Band gaps of crystals that contain selenium

The band gaps in the following table were computed in VASP with r2SCAN+D3(BJ), for 15 crystals that contain selenium. The structures used here come from an earlier relaxation with r2SCAN, not with the method used for these values. The mean atomic mass column does not come from the calculations but from the chemical formula.

```
crystal      structure  band gap (eV)  mean atomic mass (u)
CuAgP2Se2       Pmc2_1          0.000                  65.2
CdCu2SnSe4       I-42m          0.000                  84.3
Cu2GeSe3          Imm2          0.000                  72.8
TlCuSe2          I-42d          0.000                 106.5
Cu2HgSnSe4       I-42m          0.000                  95.3
Li6SeC           P-6m2          0.000                  16.6
AlCd2AgSe4        Amm2          0.000                  84.4
Cd3HgTeSeS2       Amm2          0.236                 101.1
MgZn2Se3         P-3m1          0.254                  65.3
ZnAu2SiSe4         I-4          0.256                 100.4
Cd3Se2S          I-4m2          1.146                  87.9
Zn2GaAgSe4       I-42m          1.250                  78.0
ZnAg2SiSe4         I-4          1.380                  78.1
AlAgSe2          I-42d          1.777                  73.2
Be2SeS           I-42d          3.279                  32.3
```

If you separate the 3 crystals that contain sulfur from the others, the mean band gap comes to 1.554 eV for them and 0.410 eV for the rest. Knowing the band gap of one of these crystals doesn't tell you much about its mean atomic mass. Some of these crystals exist only on paper, and calculations like these don't show which of them can actually be made.